Crystals of space group P2/m: density and volume per atom

The table below holds 10 crystals of space group P2/m. Its columns give the density and volume per atom. The values come from calculations with PET-MAD-S 1.6 in UPET. The column for mean atomic mass comes from the chemical formula alone.

<table>
<tr><th>crystal</th><th>density (g/cm³)</th><th>mean atomic mass (u)</th><th>volume per atom (Å³)</th></tr>
<tr><td>Li4ScNbN4</td><td>3.88</td><td>22</td><td>9.492</td></tr>
<tr><td>Li2ScTaS4</td><td>4.54</td><td>46</td><td>16.809</td></tr>
<tr><td>Al3SbAs2</td><td>4.85</td><td>59</td><td>20.099</td></tr>
<tr><td>V6CN5</td><td>6.18</td><td>32</td><td>8.682</td></tr>
<tr><td>Ga3SbAs2</td><td>6.50</td><td>80</td><td>20.470</td></tr>
<tr><td>Ta2NbWS8</td><td>6.51</td><td>75</td><td>19.026</td></tr>
<tr><td>In3SbAs2</td><td>6.89</td><td>103</td><td>24.740</td></tr>
<tr><td>Hf4Si3Ge</td><td>10.14</td><td>109</td><td>17.831</td></tr>
<tr><td>TaNbC2</td><td>11.03</td><td>74</td><td>11.214</td></tr>
<tr><td>HfWMo2N4</td><td>12.12</td><td>76</td><td>10.450</td></tr>
</table>

The density and the mean atomic mass tend to go together. A higher density mostly comes with a higher mean atomic mass. An exception appears with TaNbC2 and Ga3SbAs2. Of the two, TaNbC2 has the higher density: 11.03 g/cm³ versus 6.50 g/cm³. Its mean atomic mass, however, is lower: 74 u versus 80 u. The atoms of Ga3SbAs2 are heavier than those of TaNbC2. Yet Ga3SbAs2 is the less dense of the two. The reason is volume. Each atom of Ga3SbAs2 takes up 20.470 Å³, against 11.214 Å³ for TaNbC2. Density is mean atomic mass over volume per atom, so the extra room decides. Of all crystals in the table, HfWMo2N4 has the highest density, at 12.12 g/cm³. The lowest density belongs to Li4ScNbN4, at 3.88 g/cm³.